### Crystals of space group Immm: density and volume per atom

The table lists density and volume per atom for 12 crystals of space group Immm, calculated with PBE in the unnamed code.

| crystal | density (g/cm³) | volume per atom (Å³) |
|---|---|---|
| IrRu2 | 15.6 | 14.025 |
| Ta3WSi8 | 9.1 | 14.467 |
| HfSn3O8 | 7.2 | 12.677 |
| Ba2PdO3 | 6.7 | 17.844 |
| Nb3WSi8 | 6.6 | 14.513 |
| Na2PtO2 | 6.4 | 14.108 |
| SiGeSn2O8 | 6.1 | 10.660 |
| V3WSi8 | 5.9 | 13.066 |
| SnSiO4 | 5.6 | 10.328 |
| Ni4RuSi10 | 5.0 | 13.712 |
| Si3GeO8 | 4.7 | 8.459 |
| TiSi3O8 | 4.1 | 8.712 |

The density and the volume per atom tend to rise together: a higher density mostly comes with a larger volume per atom. The trend fails for IrRu2 against Ba2PdO3. Density: 15.6 g/cm³ and 6.7 g/cm³. Volume per atom: 14.025 Å³ and 17.844 Å³. So IrRu2 has the higher density, yet its volume per atom is smaller. In g/cm³, density is 1.6605 times the mean atomic mass in u divided by the volume per atom in Å³. Split by whether they contain silicon, the crystals give mean density values of 5.9 g/cm³ (8 crystals) and 9.0 g/cm³ (the rest). The highest density belongs to IrRu2 (15.6 g/cm³), the lowest to TiSi3O8 (4.1 g/cm³). Down one group the density rises steadily, as the series V3WSi8 5.9 g/cm³, Nb3WSi8 6.6 g/cm³, Ta3WSi8 9.1 g/cm³ shows.